# Crystals of three elements, calculated shear modulus, longitudinal speed of sound and Poisson's ratio

The shear modulus, longitudinal speed of sound and Poisson's ratio given here for 11 crystals of three elements were calculated, with SCAN as the method and VASP as the code.

```
crystal          structure  shear modulus (GPa)  longitudinal speed of sound (km/s)  Poisson's ratio
TiSiO4                Cmmm                  151                               10.49            0.264
PbTiO3    cubic perovskite                  112                                6.53            0.270
Y3PbC                Pm-3m                   63                                4.94            0.197
Al4As3P              P-43m                   46                                6.40            0.256
Al4SbAs3             P-43m                   41                                5.70            0.256
Ca4TeS3              Pm-3m                   40                                5.83            0.196
Al3SbAs2              P3m1                   40                                5.55            0.254
Al2SbAs              P-4m2                   38                                5.35            0.256
Pb2SeS              P4/mmm                   31                                3.55            0.269
NaLi2As            Heusler                   27                                4.96            0.185
Ba3SeS2              P-6m2                   22                                4.02            0.280
```

The highest longitudinal speed of sound belongs to TiSiO4, at 10.49 km/s. The lowest belongs to Pb2SeS, at 3.55 km/s. The shear modulus and the longitudinal speed of sound broadly follow each other in this table: where one is higher, the other is mostly higher.

An example that does not fit is Y3PbC, whose shear modulus (63 GPa) is higher than that of Ca4TeS3 (40 GPa), although its longitudinal speed of sound (4.94 km/s) is lower than that of Ca4TeS3 (5.83 km/s). If we take only the 3 crystals that contain sulfur, the mean longitudinal speed of sound is 4.47 km/s, compared with 6.24 km/s for the remaining ones.